## On the defect formation energy, maximum shift of a host atom and outward shift of the neighbours of nitrogen vacancies in crystals that contain nitrogen

The table below collects the defect formation energy, maximum shift of a host atom and outward shift of the neighbours of 9 nitrogen vacancies in crystals that contain nitrogen, all of which were calculated with MACE-MPA-0+D3(BJ) in MACE 0.3.16.

| crystal | crystal structure | defect | defect formation energy (eV) | max. shift of a host atom (Å) | mean outward shift of neighbours (Å) |
|---|---|---|---|---|---|
| Ba3Si6N4O9 | P3 | N vacancy (site 1 of 2), cell of 43 atoms | 4.7 | 0.169 | -0.156 |
| Ge3Sn3N8 | Pm | N vacancy (site 2 of 8), cell of 27 atoms | 1.2 | 0.286 | -0.141 |
| Ge3N4 | P31c | N vacancy (site 3 of 4), cell of 27 atoms | 2.2 | 0.170 | -0.129 |
| Si5GeN8 | Pm | N vacancy (site 8 of 8), cell of 27 atoms | 4.0 | 0.355 | -0.123 |
| Si2GeN4 | P2_1/m | N vacancy (site 2 of 4), cell of 27 atoms | 4.1 | 0.327 | -0.115 |
| Ga6PN5 | Cm | N vacancy (site 2 of 5), cell of 23 atoms | 2.8 | 0.382 | -0.098 |
| Al2Ga3InN6 | P3m1 | N vacancy (site 4 of 6), cell of 35 atoms | 3.9 | 0.110 | -0.083 |
| MgGeN2 | R-3m | N vacancy, cell of 27 atoms | 3.4 | 0.044 | -0.012 |
| Sc2GaN3 | P-3m1 | N vacancy (next to 3 Ga and 3 Sc), −0.5% biaxial strain in the (0001) plane, cell of 23 atoms | 3.0 | 0.041 | 0.038 |

Of all the crystals listed, the N vacancy in Ba3Si6N4O9 shows the highest defect formation energy (4.7 eV), while the lowest defect formation energy belongs to the N vacancy in Ge3Sn3N8 (1.2 eV). For the crystals considered here, knowing the outward shift of the neighbours says little about the defect formation energy, as no consistent relation between them can be seen. For the 3 crystals that contain silicon, the defect formation energy averages 4.3 eV, whereas for the remaining crystals it averages 2.8 eV. The defect energies are those of neutral defects, with atoms exchanged with the pure elements.